## Work function, density of states near the Fermi level and surface energy in a set of films with (0001) faces

The table below lists the work function, density of states near the Fermi level and surface energy of 7 films with (0001) faces, as calculated with PBE in VASP.

```
crystal,crystal structure,film,work function (eV),DOS within 0.2 eV of the Fermi level (states/eV per atom),surface energy (J/m²)
Fe3Re(0001),P6_3/mmc,8.1 Å,5.186,1.18,2.8
Co3Mo(0001),P6_3/mmc,6.1 Å,4.964,1.05,2.6
TaSi2(0001),P6_222,11.0 Å,4.198,0.74,2.4
Ir2Ru(0001),CdI2 type,13.4 Å,5.277,1.09,2.0
Ni3S2(0001),R32,9.5 Å,5.280,0.95,1.2
Li2AuP(0001),P6_3/mmc,15.6 Å,1.918,0.07,0.4
K(0001),hcp,7.8 Å,2.459,0.78,0.1
```

The work function ranges from 1.918 eV for Li2AuP(0001) to 5.280 eV for Ni3S2(0001). On the whole, the crystals with the higher density of states near the Fermi level are also those with the larger work function. An exception is Fe3Re(0001). Its density of states near the Fermi level of 1.18 states/eV per atom exceeds the 0.95 states/eV per atom of Ni3S2(0001), but its work function, 5.186 eV, is smaller than that of Ni3S2(0001), 5.280 eV.